Minimum direct gap, formation energy, density and volume per atom of crystals that contain silver

The values in this table were calculated, not taken from elsewhere: minimum direct gap, formation energy, density and volume per atom for 10 crystals that contain silver, from PBE runs in GPAW 26.7.0.

```
crystal	structure	minimum direct gap (eV)	formation energy (eV/atom)	density (g/cm³)	volume per atom (Å³)
LiAg3Cl4	P-43m	1.943	-0.822	3.776	26.0
YAgF4	R-3m	2.431	-3.038	4.951	15.2
Ag2S	Pn-3m	1.531	-0.066	5.101	26.9
Ag2BrCl	P3m1	1.137	-0.446	4.638	29.6
GaAgSeS	I2_12_12_1	0.545	-0.482	4.994	24.0
Ag6BiSbSe6	R3	1.206	-0.145	6.671	25.8
Ag2O3	Fdd2	0.641	0.023	6.621	13.2
LiAgBrCl	P4/mmm	3.183	-1.042	4.356	21.9
Cu3AgSO	R3m	1.056	-0.224	5.571	17.2
Ag3AuCl4	P-43m	0.740	-0.328	4.959	27.7
```

- Crystals with a higher formation energy mostly had a higher density as well.
- This did not hold for LiAg3Cl4 compared with YAgF4. With a higher formation energy of −0.822 eV/atom against −3.038 eV/atom, LiAg3Cl4 still had a lower density, 3.776 g/cm³ against 4.951 g/cm³.
- In terms of density, Ag6BiSbSe6 was at the top with 6.671 g/cm³ and LiAg3Cl4 at the bottom with 3.776 g/cm³.